**Computed shear modulus, Poisson's ratio and formation energy of crystals of space group Fm-3m**

The shear modulus, Poisson's ratio and formation energy given here for 12 crystals of space group Fm-3m came from SevenNet-0 calculations run in SevenNet 0.13.0. The column of mean atomic mass was derived from the chemical formula alone and was not calculated.

| crystal | shear modulus (GPa) | Poisson's ratio | mean atomic mass (u) | formation energy (eV/atom) |
|---|---|---|---|---|
| Fe3Mo | 55 | 0.374 | 66 | -0.01 |
| Cs2LiLaI6 | 5 | 0.323 | 117 | -1.63 |
| Ca6GeSnO2 | 32 | 0.256 | 46 | -1.63 |
| Ba2LiRuO6 | 39 | 0.301 | 48 | -1.91 |
| Ba2RuSnO6 | 63 | 0.300 | 59 | -1.96 |
| K2TaSbO6 | 106 | 0.216 | 48 | -2.14 |
| Ag2SiF6 | 6 | 0.387 | 40 | -2.16 |
| Ba2TiPbO6 | 69 | 0.245 | 63 | -2.42 |
| KSbF6 | 1 | 0.424 | 34 | -2.54 |
| Ba2TaSnO6 | 55 | 0.282 | 67 | -2.60 |
| Sr2TiTaO6 | 79 | 0.291 | 50 | -3.09 |
| K2SiF6 | 10 | 0.291 | 24 | -3.13 |

- Where the shear modulus was higher, the Poisson's ratio was mostly lower.
- Ba2RuSnO6 and Ca6GeSnO2 did not fit this. The shear modulus of Ba2RuSnO6 was higher (63 GPa against 32 GPa), but its Poisson's ratio, 0.300, was higher than the 0.256 of Ca6GeSnO2.
- Of the crystals in the table, 3 contain fluorine. Their mean shear modulus was 6 GPa, against 56 GPa for the others.